# Calculated density of states near the Fermi level and formation energy of crystals that contain niobium

My calculations with PBEsol in SIESTA 5.4.2 gave the density of states near the Fermi level and formation energy of the 18 crystals that contain niobium shown in the table. I added the mean atomic mass for comparison. It is taken from the formula and is not an output of the calculations.

| crystal | structure | mean atomic mass (u) | DOS within 0.2 eV of the Fermi level (states/eV per atom) | formation energy (eV/atom) |
|---|---|---|---|---|
| MgNb3 | Fm-3m | 76 | 1.112 | 0.31 |
| Ta3Nb3Pb2 | Pmm2 | 154 | 1.209 | 0.19 |
| NbMo | P2/m | 94 | 0.612 | −0.07 |
| Ti3Nb3Bi2 | R32 | 105 | 1.312 | −0.07 |
| Nb6AlIn | Pm-3 | 87 | 1.421 | −0.08 |
| NbWC2 | R-3m | 75 | 0.430 | −0.26 |
| Nb3Al5 | Pmmm | 52 | 0.515 | −0.31 |
| TaNbP8 | P4/mmm | 52 | 0.334 | −0.31 |
| Ta2NbP3 | P-62m | 91 | 0.371 | −0.43 |
| Ta2Nb2CrN5 | C2/m | 67 | 0.411 | −1.25 |
| Nb2MoN3 | P-6m2 | 54 | 0.370 | −1.30 |
| NbN | P6_3/mmc | 53 | 0.617 | −1.37 |
| TiNb2N3 | I4/mmm | 46 | 0.457 | −1.65 |
| Li2NbAgO4 | P-6m2 | 35 | 0.194 | −1.67 |
| NbSnPb2O6 | P4mm | 72 | 0.165 | −1.79 |
| HfTi2NbN4 | P4mm | 53 | 0.389 | −1.96 |
| Ca2NbSnO6 | P4/mmm | 39 | 0.311 | −2.49 |
| SrCaNb2O6 | I-42m | 41 | 0.283 | −3.11 |

In general I found that a higher formation energy goes together with a higher density of states near the Fermi level, but not in every case. For TaNbP8 and TiNb2N3, the relation is reversed. The formation energy of TaNbP8 is higher (−0.31 eV/atom against −1.65 eV/atom), but its density of states near the Fermi level is lower (0.334 states/eV per atom against 0.457 states/eV per atom). Likewise, NbWC2 has a higher formation energy than NbN (−0.26 eV/atom and −1.37 eV/atom), while the density of states near the Fermi level I calculated for NbWC2, 0.430 states/eV per atom, is lower than the 0.617 states/eV per atom I got for NbN. At the top of the range for density of states near the Fermi level is Nb6AlIn with 1.421 states/eV per atom, and at the bottom is NbSnPb2O6 with 0.165 states/eV per atom.